Crystals of space group P-3m1 compared by formation energy, density and volume per atom

For 9 crystals of space group P-3m1, the formation energy, density and volume per atom were calculated with rev-vdW-DF2, using VASP 6.6.1, and the results are collected in the following table. The mean atomic mass given in the table is not a result of the calculations but follows directly from the formula.

```
crystal    formation energy (eV/atom)  density (g/cm³)  volume per atom (Å³)  mean atomic mass (u)
HfMoN2                        −1.0501           11.557                 10.86                 75.61
Re2Te3S                        0.1008            9.617                 22.65                131.21
WSeS                          −0.7434            8.493                 19.22                 98.29
NbWTe4                        −0.2353            8.362                 26.05                131.19
TiPdTe4                       −0.4824            7.026                 26.18                110.78
HfTiSe4                       −1.2333            6.491                 23.12                 90.37
Ga4GeTe7                      −0.1590            6.415                 26.85                103.73
AlSb2PTe5                     −0.0398            6.026                 28.77                104.39
CdGe2I6                       −0.7198            5.236                 35.91                113.23
```

The volume per atom and the density move in opposite directions in most cases, though not in every pair of crystals. Re2Te3S departs from this tendency. Its volume per atom is larger than that of WSeS (22.65 Å³ against 19.22 Å³), yet its density is higher (9.617 g/cm³ against 8.493 g/cm³).

The atoms of Re2Te3S are heavier on average than those of WSeS, at 131.21 u compared with 98.29 u. Because density equals the mean atomic mass divided by the volume per atom, this is sufficient to make Re2Te3S the denser of the two, even though its volume per atom is larger. The volume per atom ranges from 10.86 Å³ for HfMoN2 to 35.91 Å³ for CdGe2I6.